Calculated values: ionisation energy, minimum direct gap and electron affinity of films that contain cadmium

Calculations with PBEsol, performed in Quantum ESPRESSO, provide the ionisation energy, minimum direct gap and electron affinity of the 10 films that contain cadmium shown below.

| crystal | crystal structure | film | ionisation energy (eV) | minimum direct gap (eV) | electron affinity (eV) |
|---|---|---|---|---|---|
| CdTiO3(10-11) | R-3 | 13.0 Å | 6.264 | 2.85 | 3.523 |
| Zn2Cd2TeS3(11-20) | – | 8 Å, Te at the surface | 5.819 | 2.14 | 3.678 |
| ZnCd4Te5(11-20) | R3m | 4.5 Å | 5.384 | 2.03 | 3.351 |
| CdSnO3(0001) | R-3 | 5.0 Å | 6.123 | 1.98 | 4.140 |
| Cd2SeS(11-20) | – | 8 Å, Se at the surface | 5.949 | 1.78 | 4.166 |
| ZnCdSe2(11-20) | R3m | 10.3 Å | 5.651 | 1.42 | 4.227 |
| CdPbTe2(11-20) | R-3m | 4.4 Å | 4.924 | 1.37 | 3.936 |
| CdTe(110) | zinc blende | 13.8 Å | 5.224 | 1.22 | 4.007 |
| CdAg2SiTe4(100) | I-42m | 15.7 Å | 5.436 | 0.86 | 4.633 |
| Cd2SnPb2S5(11-20) | R3m | 6.0 Å | 4.709 | 0.36 | 4.399 |

Values of the minimum direct gap extend from 2.85 eV in the case of CdTiO3(10-11) to 0.36 eV in the case of Cd2SnPb2S5(11-20). There is a general tendency for the minimum direct gap to be smaller when the electron affinity is larger. Compared with CdPbTe2(11-20), CdSnO3(0001) has a larger electron affinity (4.140 eV versus 3.936 eV) but a larger minimum direct gap (1.98 eV versus 1.37 eV), contrary to the general pattern.